The table below lists the Poisson's ratio, longitudinal speed of sound, volume per atom and bulk modulus of 10 crystals of space group P4/mmm, all calculated with MACE-MPA-0 in MACE 0.3.16.

| crystal | Poisson's ratio | longitudinal speed of sound (km/s) | volume per atom (Å³) | bulk modulus (GPa) |
|---|---|---|---|---|
| Rb6BiAs | 0.330 | 2.205 | 42.4 | 13 |
| In2SbAs | 0.315 | 3.451 | 26.1 | 52 |
| Ta5CoMo4 | 0.358 | 5.075 | 16.4 | 248 |
| NbIr | 0.317 | 5.155 | 16.2 | 249 |
| BaSr2Ta3O9 | 0.320 | 5.777 | 13.6 | 175 |
| Co2PdIrSi8 | 0.392 | 5.837 | 14.3 | 161 |
| Ba2TaNbO6 | 0.299 | 5.880 | 14.2 | 161 |
| Ba3ZrHf2O9 | 0.252 | 6.156 | 15.1 | 156 |
| LaYAl2O6 | 0.238 | 7.816 | 10.7 | 194 |
| Na2NbSbO6 | 0.245 | 7.998 | 12.6 | 165 |

Sort the crystals by longitudinal speed of sound, and their volumes per atom mostly run the other way. The trend does not hold for Ba3ZrHf2O9 and BaSr2Ta3O9. The longitudinal speed of sound of Ba3ZrHf2O9 (6.156 km/s) exceeds that of BaSr2Ta3O9 (5.777 km/s), while the volume per atom of Ba3ZrHf2O9 (15.1 Å³) is larger than the 13.6 Å³ of BaSr2Ta3O9. The highest longitudinal speed of sound belongs to Na2NbSbO6 (7.998 km/s) and the lowest to Rb6BiAs (2.205 km/s).